Band gaps across crystals of space group P-4m2 that contain oxygen

We look at 7 crystals of space group P-4m2 that contain oxygen. Their band gaps were calculated with PW91. The code was GPAW 26.7.0. Geometry: relaxed with PBE before the calculations shown here. The mean atomic mass is not a calculated result. It follows from the formula.

<table>
<tr><th>crystal</th><th>mean atomic mass (u)</th><th>band gap (eV)</th></tr>
<tr><td>HfTiO4</td><td>48.4</td><td>2.38</td></tr>
<tr><td>Zr2HfTiO8</td><td>44.7</td><td>2.31</td></tr>
<tr><td>ZrTi3O8</td><td>30.2</td><td>2.08</td></tr>
<tr><td>TiGeO4</td><td>30.7</td><td>1.89</td></tr>
<tr><td>HfSnO4</td><td>60.2</td><td>1.68</td></tr>
<tr><td>HfNbO4</td><td>55.9</td><td>0.00</td></tr>
<tr><td>Zr2TiNbO8</td><td>37.6</td><td>0.00</td></tr>
</table>

Knowing the mean atomic mass of a crystal here does not help to guess its band gap.